The electron affinity, ionisation energy and band gap of 14 films with (001) faces that contain fluorine were obtained from HSE06 calculations run in VASP 6.6.1, and the results are tabulated here. Before these calculations, all structures had been relaxed with PBEsol.

```json
[
  {"crystal": "NaAsF6(001)", "crystal structure": "Fm-3m", "film": "4.0 Å", "electron affinity (eV)": 3.435, "ionisation energy (eV)": 11.283, "band gap (eV)": 7.8},
  {"crystal": "NaAsHF5(001)", "crystal structure": "–", "film": "8 Å, H at the surface", "electron affinity (eV)": 2.018, "ionisation energy (eV)": 9.535, "band gap (eV)": 7.5},
  {"crystal": "NaAsClF5(001)", "crystal structure": "–", "film": "8 Å, Cl at the surface", "electron affinity (eV)": 3.909, "ionisation energy (eV)": 9.352, "band gap (eV)": 5.4},
  {"crystal": "NaAsBrF5(001)", "crystal structure": "–", "film": "8 Å, Br at the surface", "electron affinity (eV)": 3.953, "ionisation energy (eV)": 8.452, "band gap (eV)": 4.5},
  {"crystal": "CdPbF4(001)", "crystal structure": "–", "film": "8 Å, Cd at the surface", "electron affinity (eV)": 3.036, "ionisation energy (eV)": 8.247, "band gap (eV)": 5.2},
  {"crystal": "KF(001)", "crystal structure": "rock salt", "film": "5.3 Å", "electron affinity (eV)": 0.864, "ionisation energy (eV)": 7.481, "band gap (eV)": 6.6},
  {"crystal": "SiGe2F(001)", "crystal structure": "–", "film": "10 Å, H-capped, F at the surface", "electron affinity (eV)": 6.047, "ionisation energy (eV)": 7.446, "band gap (eV)": 1.4},
  {"crystal": "PbF2(001)", "crystal structure": "–", "film": "8 Å, Pb at the surface", "electron affinity (eV)": 1.669, "ionisation energy (eV)": 7.356, "band gap (eV)": 5.7},
  {"crystal": "SrPbF4(001)", "crystal structure": "–", "film": "8 Å, Sr at the surface", "electron affinity (eV)": 1.403, "ionisation energy (eV)": 7.307, "band gap (eV)": 5.9},
  {"crystal": "SnPbF4(001)", "crystal structure": "–", "film": "8 Å, Sn at the surface", "electron affinity (eV)": 2.140, "ionisation energy (eV)": 7.090, "band gap (eV)": 5.0},
  {"crystal": "SnF2(001)", "crystal structure": "P4_12_12", "film": "10.2 Å", "electron affinity (eV)": 2.219, "ionisation energy (eV)": 6.149, "band gap (eV)": 3.9},
  {"crystal": "CrF2(001)", "crystal structure": "P2_1/c", "film": "11.8 Å", "electron affinity (eV)": 3.509, "ionisation energy (eV)": 4.892, "band gap (eV)": 1.4},
  {"crystal": "Rb2CaH3F(001)", "crystal structure": "–", "film": "15 Å, F at the surface", "electron affinity (eV)": 0.715, "ionisation energy (eV)": 4.436, "band gap (eV)": 3.7},
  {"crystal": "Li4NF(001)", "crystal structure": "I4_1/a", "film": "4.9 Å", "electron affinity (eV)": 1.499, "ionisation energy (eV)": 3.014, "band gap (eV)": 1.5}
]
```

No crystal in the table had an ionisation energy above that of NaAsF6(001), which was 11.283 eV, or below that of Li4NF(001), which was 3.014 eV. Where the band gap was larger, the ionisation energy was usually higher too. SrPbF4(001) and NaAsBrF5(001) went against this. With a band gap of 5.9 eV, SrPbF4(001) exceeded NaAsBrF5(001), at 4.5 eV, yet the ionisation energy of SrPbF4(001) was 7.307 eV and thus lower than the 8.452 eV of NaAsBrF5(001). Of the crystals in the table, 4 contain sodium. Their ionisation energy averaged 9.655 eV, whereas the others averaged 6.342 eV.